The table lists change in volume per atom and density of states near the Fermi level for 10 point defects in crystals that contain ruthenium. All values were calculated with PBEsol in VASP 6.6.1.

```
crystal   crystal structure                                             defect  change in volume (%)  DOS within 0.4 eV of the Fermi level (states/eV per atom)
RuWO4                  Cmmm                                              25% P                 20.95                                                       0.45
AlRu              CsCl type                                             25% Gd                 15.35                                                       0.54
Al4CuRu                I422                                           6.25% Cd                  1.90                                                       0.49
Ru4AsP                 P4mm                         Sn-doped, cell of 24 atoms                  1.79                                                       1.00
Al7CuRu8             I4/mmm                         In-doped, cell of 32 atoms                  1.60                                                       0.84
GaRu                 P4/mmm  6.25% In, −1.5% biaxial strain in the (001) plane                  1.02                                                       0.83
RhRu9                 P-6m2                                           2.78% Pd                  0.16                                                       0.88
Ru7B3                P6_3mc                                            8.33% C                 -0.07                                                       0.85
IrRu                WC type                                           5.56% Fe                 -0.37                                                       0.95
RhRu7                 P-6m2                                           14.3% Mn                 -2.45                                                       0.94
```

The density of states near the Fermi level is highest for Sn-doped Ru4AsP (1.00 states/eV per atom). It is lowest for RuWO4 with 25% P (0.45 states/eV per atom). The change in volume per atom and the density of states near the Fermi level tend to move in opposite directions in this table. The tendency fails for Sn-doped Ru4AsP and Ru7B3 with 8.33% C. The change in volume per atom is 1.79 % for Sn-doped Ru4AsP and -0.07 % for Ru7B3 with 8.33% C. The density of states near the Fermi level is 1.00 states/eV per atom for Sn-doped Ru4AsP and 0.85 states/eV per atom for Ru7B3 with 8.33% C, so that of Sn-doped Ru4AsP is higher. Averaged over the 3 crystals that contain aluminium, the density of states near the Fermi level is 0.62 states/eV per atom. Averaged over the others, it is 0.84 states/eV per atom.